Each row of the table belongs to one of 11 crystals of space group Pm-3m and shows its density, formation energy and Poisson's ratio, as GPAW calculates them with r2SCAN.

| crystal | density (g/cm³) | formation energy (eV/atom) | Poisson's ratio |
|---|---|---|---|
| Sr3AsBr3 | 3.914 | −2.20 | 0.2370 |
| SrB6 | 3.443 | −0.52 | 0.1903 |
| Na3LiBr4 | 3.264 | −1.87 | 0.2434 |
| Ca3AsCl3 | 2.633 | −2.31 | 0.2232 |
| Hf3TaC4 | 13.091 | −1.06 | 0.1936 |
| Ca3AsBr3 | 3.467 | −2.13 | 0.2272 |
| Y3TlC | 6.800 | −0.70 | 0.1689 |
| LaB6 | 4.726 | −0.62 | 0.1876 |
| NaLi3Br4 | 3.370 | −1.83 | 0.2321 |
| Sc3TlC | 6.249 | −0.82 | 0.1667 |
| Ca3AsI3 | 3.946 | −1.78 | 0.2338 |

The Poisson's ratio ranges from 0.1667 for Sc3TlC to 0.2434 for Na3LiBr4. In most cases, a crystal with a higher formation energy shows a lower Poisson's ratio. SrB6 runs against this tendency: its formation energy is higher than that of Sc3TlC (−0.52 eV/atom against −0.82 eV/atom), yet its Poisson's ratio is higher (0.1903 against 0.1667). If we average over the 3 crystals that contain carbon, we obtain a Poisson's ratio of 0.1764. The remaining crystals give 0.2218. In the series Ca3AsCl3 0.2232, Ca3AsBr3 0.2272, Ca3AsI3 0.2338, only one element changes, moving down its group, and the Poisson's ratio increases at every step.